# Density of states near the Fermi level and formation energy of crystals of three elements

We now look at 9 crystals of three elements. Their density of states near the Fermi level and formation energy, as given below, come from WC calculations carried out in SIESTA.

| crystal | DOS within 0.2 eV of the Fermi level (states/eV per atom) | formation energy (eV/atom) |
|---|---|---|
| YMgPt (P-62m) | 0.761 | -0.944 |
| ZrW2N3 (Immm) | 0.453 | -0.885 |
| LiIn3Pt2 (R3m) | 0.410 | -0.419 |
| ZnIn3Pt2 (R3m) | 0.409 | -0.393 |
| AlNi2Mo (Heusler) | 0.835 | -0.209 |
| Ni2PdSn (F-43m) | 0.660 | -0.150 |
| NiAuB (Pmn2_1) | 0.185 | 0.130 |
| InNi4Bi (F-43m) | 0.667 | 0.177 |
| InNiCu (P3m1) | 0.517 | 0.259 |

The highest formation energy in the table belongs to InNiCu (0.259 eV/atom). The lowest formation energy belongs to YMgPt (-0.944 eV/atom). In this table, the density of states near the Fermi level and the formation energy show no clear relation to each other. The mean formation energy is 0.041 eV/atom among the 5 crystals that contain nickel and -0.660 eV/atom among the rest.